Results for crystals that contain cadmium: volume per atom and formation energy

For this report I calculated the volume per atom and formation energy of 16 crystals that contain cadmium with PET-MAD-S 1.6, using UPET, and the results are collected in the table. The mean atomic mass follows from the formula of each crystal and was not obtained from the calculations.

| crystal | structure | mean atomic mass (u) | volume per atom (Å³) | formation energy (eV/atom) |
|---|---|---|---|---|
| SrCdF4 | P4/nmm | 46.00 | 14.487 | -3.3774 |
| Mg3Cd5SeS7 | R3m | 58.65 | 24.776 | -1.1216 |
| Cd5TeS4 | I-4m2 | 81.79 | 27.111 | -0.7583 |
| NaLaZn3CdP4 | Pm | 59.43 | 20.432 | -0.6991 |
| Zn6CdTe4Se3 | R3m | 89.43 | 26.817 | -0.6689 |
| Cd2TeSe | P-4m2 | 107.85 | 32.017 | -0.6597 |
| NaLaZn2Cd2P4 | Pm | 64.14 | 21.499 | -0.6561 |
| Cd2HgSeS2 | P3m1 | 94.75 | 26.762 | -0.6026 |
| CdPb2Te2Se | I4mm | 143.50 | 30.979 | -0.5195 |
| CdHgTeSe | Pmm2 | 129.89 | 32.276 | -0.4421 |
| CdAg2SnSe2S2 | Ama2 | 83.62 | 26.690 | -0.3381 |
| ZnCdSn2Sb4 | I-4 | 112.78 | 33.127 | -0.0992 |
| ZnCdC2N4 | R-3m | 32.23 | 11.808 | -0.0955 |
| Cd3SbP | Pmm2 | 97.99 | 26.911 | -0.0297 |
| Cd3BiAs | Cmme | 124.23 | 28.712 | 0.0488 |
| CdP2 | Pa-3 | 58.12 | 21.494 | 0.1625 |

In general I found that a larger volume per atom goes together with a higher mean atomic mass, but not in every case. For Cd5TeS4 and Cd2HgSeS2, the relation is reversed. The volume per atom of Cd5TeS4 is larger (27.111 Å³ against 26.762 Å³), but its mean atomic mass is lower (81.79 u against 94.75 u).